A table of minimum direct gap and effective electron mass for crystals of space group C2/m

Set: 8 crystals of space group C2/m. Quantities: minimum direct gap and effective electron mass. Source: MS2 calculations in VASP 6.6.1. The structures used here were not relaxed with the same method. They had been relaxed with PBEsol first. The mean atomic mass comes straight from the formula. It is not an output of the calculations.

```json
[
  {"crystal": "Sc2O3", "minimum direct gap (eV)": 4.4, "mean atomic mass (u)": 27.6, "electron mass (mₑ)": 2.3},
  {"crystal": "Zr3GeO8", "minimum direct gap (eV)": 2.6, "mean atomic mass (u)": 39.5, "electron mass (mₑ)": 0.6},
  {"crystal": "ScInCu2O4", "minimum direct gap (eV)": 1.3, "mean atomic mass (u)": 43.9, "electron mass (mₑ)": 0.5},
  {"crystal": "Ba2LaAg5Te6", "minimum direct gap (eV)": 1.2, "mean atomic mass (u)": 122.8, "electron mass (mₑ)": 0.5},
  {"crystal": "Si3GeO8", "minimum direct gap (eV)": 4.5, "mean atomic mass (u)": 23.7, "electron mass (mₑ)": 0.4},
  {"crystal": "Ga2O3", "minimum direct gap (eV)": 2.5, "mean atomic mass (u)": 37.5, "electron mass (mₑ)": 0.2},
  {"crystal": "GeSn3O8", "minimum direct gap (eV)": 1.3, "mean atomic mass (u)": 46.4, "electron mass (mₑ)": 0.2},
  {"crystal": "NaIn2AgS4", "minimum direct gap (eV)": 1.5, "mean atomic mass (u)": 61.1, "electron mass (mₑ)": 0.2}
]
```

In this set, Si3GeO8 has the largest minimum direct gap: 4.5 eV. Ba2LaAg5Te6 lies at the other end, with 1.2 eV. A rough rule holds in this set. A larger minimum direct gap tends to come with a lower mean atomic mass. Treat it as a tendency only. The trend does not hold for every pair. Compare NaIn2AgS4 with ScInCu2O4. The minimum direct gap of NaIn2AgS4 is 1.5 eV, that of ScInCu2O4 is 1.3 eV. But the mean atomic mass of NaIn2AgS4 is higher, at 61.1 u against 43.9 u.